# Effective electron mass and band gap in crystals that contain lead, computed values

Calculated values only: effective electron mass and band gap of 10 crystals that contain lead, obtained with Quantum ESPRESSO 7.5 at the rev-vdW-DF2 level. The column for mean atomic mass is taken from the formula of each crystal. Calculations of this kind do not show whether all of these crystals can be made. Some exist only on paper.

| crystal | structure | mean atomic mass (u) | electron mass (mₑ) | band gap (eV) |
|---|---|---|---|---|
| SnPb2I6 | P3m1 | 144 | 0.336 | 1.93 |
| SrPbSbI | R3m | 136 | 0.335 | 1.25 |
| SrPbPI | R3m | 113 | 0.350 | 1.55 |
| SnPbSeS | P3m1 | 109 | 0.366 | 0.71 |
| SnPbBr4 | C2/m | 108 | 0.417 | 2.03 |
| Pb2OF2 | C2/m | 94 | 0.498 | 2.85 |
| GePbO2 | Pc | 78 | 0.567 | 1.59 |
| Sn5PbO6 | P4mm | 75 | 0.280 | 0.34 |
| Pb3P2O8 | R-3m | 62 | 0.561 | 3.29 |
| PbC2O4 | P-1 | 42 | 1.746 | 2.72 |

In general, band gap and effective electron mass go up together here, with a few departures. Compare SnPb2I6 with SnPbSeS. The band gap of SnPb2I6 is 1.93 eV, that of SnPbSeS 0.71 eV, and yet the effective electron mass of SnPb2I6 (0.336 mₑ) is smaller than that of SnPbSeS (0.366 mₑ). The band gap ranges from 0.34 eV for Sn5PbO6 to 3.29 eV for Pb3P2O8. The 4 crystals that contain tin have a mean band gap of 1.25 eV. The others average 2.21 eV.